# Table of computed maximum zone-centre phonon frequency without LO shift and minimum optical phonon frequency for crystals of space group I4/mmm

For 13 crystals of space group I4/mmm, the table reports the maximum zone-centre phonon frequency without LO shift and minimum optical phonon frequency. All entries come from EAM calculations that we run in LAMMPS.

| crystal | max. phonon at Γ, no LO shift (cm⁻¹) | min. optical phonon at Γ (cm⁻¹) |
|---|---|---|
| W2Mo | 234.2 | 152 |
| Co2NiPt | 280.1 | 148 |
| Fe4Pd | 268.4 | 136 |
| Co4Cu3Ag | 277.3 | 106 |
| W2Mo3 | 227.6 | 105 |
| Pd2Pt | 190.8 | 102 |
| Al4Pt | 301.7 | 84 |
| Ta2Mo5 | 232.8 | 74 |
| Ag5Pd3 | 201.4 | 73 |
| MgPd2Pt5 | 384.4 | 70 |
| Ta8Pd | 154.8 | 64 |
| Ni5Au3 | 225.4 | 22 |
| Al10CuPt4 | 293.6 | -31 |

The maximum zone-centre phonon frequency without LO shift and the minimum optical phonon frequency show no clear relation in this table. Of all entries, W2Mo shows the highest minimum optical phonon frequency, at 152 cm⁻¹, while Al10CuPt4 shows the lowest minimum optical phonon frequency, at -31 cm⁻¹.

We list imaginary phonon frequencies as negative numbers. Any negative entry therefore indicates that the structure is unstable in the form given.